## Lattice parameter c and Poisson's ratio computed for a set of crystals of space group R-3

The table lists the lattice parameter c and Poisson's ratio of 9 crystals of space group R-3, calculated with LDA in the unnamed code.

```
crystal   c (Å)  Poisson's ratio
MgGeO3    13.60            0.264
ScInO3    14.19            0.324
YScO3     14.44            0.317
MgTiO3    13.68            0.283
PdPt3Te8  11.25            0.357
ScGaO3    13.65            0.323
MgSnO3    13.92            0.282
TeSO6     12.16            0.128
ScAlO3    13.54            0.296
```

The lattice parameter c showed no clear dependence on Poisson's ratio across the table. For ScAlO3 0.296, ScGaO3 0.323, ScInO3 0.324, in which one element moved down its group, the Poisson's ratio went up at every step. The highest Poisson's ratio was found for PdPt3Te8, at 0.357. The lowest Poisson's ratio belonged to TeSO6, at 0.128.